## Results: minimum direct gaps of crystals that contain arsenic

The values of minimum direct gaps shown here for 9 crystals that contain arsenic come from WC calculations carried out in FLEUR MaX-R8.1. For the structures, we used geometries relaxed with PBEsol. The mean atomic mass depends only on the formula, so it is not an outcome of the calculations.

| crystal | structure | minimum direct gap (eV) | mean atomic mass (u) |
|---|---|---|---|
| PbSbAsO6 | P312 | 2.4 | 56 |
| Al3AsP2 | P3m1 | 2.3 | 36 |
| TiCoAs | half-Heusler | 2.1 | 61 |
| AlGa2AsP2 | P3m1 | 1.4 | 51 |
| Al2GaAs3 | Imm2 | 1.3 | 58 |
| AlInAsP | P3m1 | 1.1 | 62 |
| Al4SbAs3 | P-43m | 0.7 | 57 |
| Al2SbAs | P3m1 | 0.3 | 63 |
| AlBBiAs | R3m | 0.2 | 80 |

The minimum direct gap is largest for PbSbAsO6 and smallest for AlBBiAs, at 2.4 eV and 0.2 eV respectively. On the whole, crystals with a larger minimum direct gap have a lower mean atomic mass, though the trend is not strict. One exception is TiCoAs against Al4SbAs3: TiCoAs has the larger minimum direct gap (2.1 eV against 0.7 eV), yet its mean atomic mass is higher, at 61 u compared with 57 u.